Computed ionisation energy, mean nearest-neighbour distance and band gap for films that contain chlorine

This table covers 17 films that contain chlorine. For each it gives ionisation energy, mean nearest-neighbour distance and band gap, as calculated with r2SCAN using the unnamed plane-wave code.

| crystal | crystal structure | film | ionisation energy (eV) | mean nearest-neighbour distance (Å) | band gap (eV) |
|---|---|---|---|---|---|
| CuAgCl2(001) | – | 11 Å, Cu at the surface | 5.4 | 2.47 | 0.864 |
| Li2ClF(11-20) | P3m1 | 14.2 Å | 7.7 | 1.94 | 6.191 |
| Zn6As3BrCl2(10-10) | P31m | 18.5 Å | 4.8 | 2.37 | 0.662 |
| KClO3(11-20) | R3m | 11.4 Å | 6.7 | 1.75 | 5.807 |
| Li5NCl2(11-20) | R-3m | 7.2 Å | 3.6 | 2.09 | 2.029 |
| KCl(110) | – | 11 Å, K at the surface | 6.1 | 3.09 | 5.096 |
| KAlClF3(100) | – | 7 Å, Cl at the surface | 8.1 | 1.94 | 5.982 |
| RbCl(001) | rock salt | 6.7 Å | 6.3 | 3.25 | 5.493 |
| AgCl(110) | rock salt | 9.6 Å | 5.8 | 2.70 | 1.459 |
| SrCl2(100) | Pnnm | 9.9 Å | 7.8 | 2.85 | 5.740 |
| Na4MgTe2Cl2(100) | I4/mmm | 11.8 Å | 4.5 | 2.74 | 2.135 |
| Ge3Cl(111) | – | 10 Å, H-capped, Cl at the surface | 6.1 | 2.30 | 0.616 |
| Sr10N5Cl2F3(001) | – | 13 Å, Cl at the surface | 3.3 | 2.57 | 1.498 |
| BaSrBiCl(110) | P4/mmm | 6.6 Å | 3.4 | 3.25 | 1.055 |
| Na3Ag2Cl5(010) | Immm | 11.0 Å | 5.6 | 2.74 | 2.778 |
| Si3SnCl(100) | – | 13 Å, H-capped, Cl at the surface | 6.0 | 2.30 | 0.986 |
| GaCl2(001) | Pnna | 14.2 Å | 7.4 | 2.31 | 4.342 |

KAlClF3(100) has the highest ionisation energy in the table, 8.1 eV. Sr10N5Cl2F3(001) has the lowest ionisation energy, 3.3 eV. In general, the larger the band gap, the higher the ionisation energy.

This does not hold for Li5NCl2(11-20) and Ge3Cl(111). Li5NCl2(11-20) has the larger band gap of the two, 2.029 eV against 0.616 eV. Its ionisation energy of 3.6 eV is lower than the 6.1 eV of Ge3Cl(111). The mean ionisation energy is 7.0 eV for the 3 crystals that contain potassium and 5.5 eV for the rest.